We calculated the lattice parameter a, density, minimum direct gap and effective electron mass for 7 crystals with the spinel structure and collected the results in the table below. The method was WC, and the program was GPAW.

| crystal | a (Å) | density (g/cm³) | minimum direct gap (eV) | electron mass (mₑ) |
|---|---|---|---|---|
| CaCo2O4 | 8.411 | 4.95 | 1.04 | 1.4 |
| ZnAl2S4 | 9.982 | 3.31 | 2.39 | 0.4 |
| CaCo2S4 | 10.005 | 3.80 | 0.87 | 0.6 |
| MgAl2S4 | 10.163 | 2.61 | 2.46 | 0.4 |
| Al2CdS4 | 10.253 | 3.63 | 2.51 | 0.3 |
| CaAl2S4 | 10.516 | 2.54 | 2.58 | 0.5 |
| CaCo2Se4 | 10.538 | 5.38 | 0.62 | 0.4 |

Next we compared the density with the minimum direct gap. Crystals with a higher density mostly had a smaller minimum direct gap, though not in every case. The trend breaks for CaCo2O4 and CaCo2S4. Although the density of CaCo2O4 is higher (4.95 g/cm³, compared with 3.80 g/cm³ for CaCo2S4), the minimum direct gap of CaCo2O4 is larger (1.04 eV, compared with 0.87 eV). In the series CaCo2O4 4.95 g/cm³, CaCo2S4 3.80 g/cm³, CaCo2Se4 5.38 g/cm³, only one element changed, each time to the next one down the same group. The density did not change in one direction throughout. Averaged over the 4 crystals that contain aluminium, the density was 3.02 g/cm³. Averaged over the others, it was 4.71 g/cm³.